**The maximum atomic spin moment, volume per atom and formation energy of crystals that contain oxygen**

We calculated the maximum atomic spin moment, volume per atom and formation energy for 15 crystals that contain oxygen with PBE+U in VASP, and the results are listed below. The mean atomic mass in the table is not a result of the calculations. It follows directly from the chemical formula.

```
crystal      structure  max. spin moment of an atom (μB)  volume per atom (Å³)  mean atomic mass (u)  formation energy (eV/atom)
VTl6O5            I4mm                              0.97                  27.4                   113                       −1.17
Cs4Rb2Mn2O5       C2/m                              4.42                  26.4                    69                       −1.48
EuCdO2          P6_322                              6.69                  18.7                    74                       −2.06
MnAg5O4         Pmn2_1                              3.81                  15.4                    66                       −0.60
Mn2W2O7           C2/m                              4.61                  13.9                    54                       −2.07
Y3CrO6          Cmc2_1                              2.92                  13.3                    41                       −3.52
Sr3Ni2O6          R-3c                              1.77                  13.1                    43                       −2.20
Li2FeGe2O6        Fdd2                              3.72                  12.9                    28                       −2.14
Ca7FePt2O12        R32                              3.73                  12.9                    42                       −2.57
K2Fe4O7          P-31m                              4.25                  12.8                    32                       −1.77
Ca3MnInO6         C2/c                              3.80                  12.8                    35                       −2.68
Ca4MnO6           R-3c                              3.06                  12.6                    28                       −2.96
CaCr3CoO8         R-3m                              2.50                  12.6                    29                       −2.12
Cr4Pb2O9F2        C2/m                              2.46                  12.2                    47                       −2.01
LiMnO2            Fddd                              3.81                   9.6                    23                       −2.17
```

There is a tendency here: a higher mean atomic mass usually goes along with a larger volume per atom. Cr4Pb2O9F2 and Li2FeGe2O6 go against this. With 47 u, Cr4Pb2O9F2 has the higher mean atomic mass (for Li2FeGe2O6 it is 28 u), but the volume per atom of Cr4Pb2O9F2, 12.2 Å³, is smaller than that of Li2FeGe2O6, 12.9 Å³.